Survey of mean nearest-neighbour distance and surface energy across films that contain silicon

For 10 films that contain silicon, the mean nearest-neighbour distance and surface energy were calculated with PET-OMat-S using UPET, and the results are collected in the table below.

| crystal | crystal structure | film | mean nearest-neighbour distance (Å) | surface energy (J/m²) |
|---|---|---|---|---|
| ScNi2Si2(100) | I4/mmm | 7.6 Å | 2.34 | 1.78 |
| CoNiSiGe(010) | Pmc2_1 | 5.8 Å | 2.26 | 1.88 |
| Si2C(100) | Imm2 | 9.7 Å | 1.94 | 1.57 |
| W2SiGe(11-20) | P-6m2 | 4.7 Å | 2.46 | 1.83 |
| W3Si4Ge2(010) | Fmm2 | 13.8 Å | 2.57 | 1.62 |
| LaNiSi(100) | I4_1md | 10.5 Å | 2.55 | 1.14 |
| CoPdSi2(001) | P2_1 | 9.2 Å | 2.35 | 1.11 |
| Co2PtSi6(001) | Immm | 5.7 Å | 2.30 | 1.63 |
| VPtSi(110) | half-Heusler | 6.1 Å | 2.46 | 1.71 |
| TiIrSi2(001) | P2_1/m | 12.0 Å | 2.43 | 1.83 |

In terms of surface energy, CoNiSiGe(010) (1.88 J/m²) and CoPdSi2(001) (1.11 J/m²) mark the two ends of the range. In this table the surface energy and the mean nearest-neighbour distance vary without any obvious connection to one another. Splitting the table, the 3 entries that contain germanium average 1.78 J/m² in surface energy, compared with 1.54 J/m² for the others.